Minimum direct gap, mean nearest-neighbour distance, electron affinity and ionisation energy in a set of films with (001) faces

The table below lists the minimum direct gap, mean nearest-neighbour distance, electron affinity and ionisation energy of 9 films with (001) faces, as calculated with PBE in GPAW.

| crystal | crystal structure | film | minimum direct gap (eV) | mean nearest-neighbour distance (Å) | electron affinity (eV) | ionisation energy (eV) |
|---|---|---|---|---|---|---|
| PbTe(001) | rock salt | 9.8 Å | 0.857 | 3.18 | 3.7 | 4.595 |
| SrSnTe2(001) | – | 13 Å, Sn at the surface | 0.790 | 3.13 | 4.1 | 4.842 |
| NaCl(001) | rock salt | 5.6 Å | 5.018 | 2.80 | 1.8 | 6.830 |
| KF(001) | rock salt | 10.8 Å | 5.152 | 2.68 | 0.8 | 5.977 |
| NaF(001) | rock salt | 9.4 Å | 5.630 | 2.34 | 1.2 | 6.804 |
| ScTaO4(001) | P2/c | 5.1 Å | 2.947 | 1.91 | 3.9 | 6.819 |
| BiVO4(001) | I4_1/a | 8.8 Å | 1.959 | 1.84 | 5.3 | 7.224 |
| Na2SO4(001) | Fddd | 15.6 Å | 4.760 | 1.75 | 2.2 | 6.973 |
| ZnP2O6(001) | C2/c | 4.7 Å | 2.731 | 1.58 | 5.5 | 8.244 |

Among the crystals in the table, ZnP2O6(001) has the highest ionisation energy, at 8.244 eV, while PbTe(001) has the lowest, at 4.595 eV. A higher ionisation energy is usually accompanied by a smaller mean nearest-neighbour distance in this table. An exception is NaCl(001) compared with NaF(001). Its ionisation energy is higher: 6.830 eV versus 6.804 eV. Its mean nearest-neighbour distance is larger: 2.80 Å versus 2.34 Å. Averaged over the 4 crystals that contain oxygen, the ionisation energy is 7.315 eV. For the remaining crystals the average is 5.810 eV. NaCl(001) and ScTaO4(001) have nearly the same ionisation energy, 6.830 eV and 6.819 eV, yet their mean nearest-neighbour distances differ clearly, at 2.80 Å and 1.91 Å.